Computed Fermi velocity and volume per atom of crystals that contain indium

The table lists the Fermi velocity and volume per atom of 7 crystals that contain indium, all calculated with LDA in SIESTA.

<table>
<tr><th>crystal</th><th>mean Fermi velocity (×10⁵ m/s)</th><th>volume per atom (Å³)</th></tr>
<tr><td>InBi (CsCl type)</td><td>11.9</td><td>27.8</td></tr>
<tr><td>In2NiSn (Heusler)</td><td>6.0</td><td>20.1</td></tr>
<tr><td>InAg3 (Cu3Au type)</td><td>12.8</td><td>17.4</td></tr>
<tr><td>InAuPd2 (P4/mmm)</td><td>6.4</td><td>15.9</td></tr>
<tr><td>InC (wurtzite)</td><td>5.2</td><td>16.3</td></tr>
<tr><td>Li2InPd (F-43m)</td><td>9.0</td><td>15.3</td></tr>
<tr><td>InSe (I4/mmm)</td><td>5.1</td><td>24.0</td></tr>
</table>

Whether the Fermi velocity is high or low tells little about the volume per atom of these crystals. The volume per atom ranges from 15.3 Å³ for Li2InPd to 27.8 Å³ for InBi.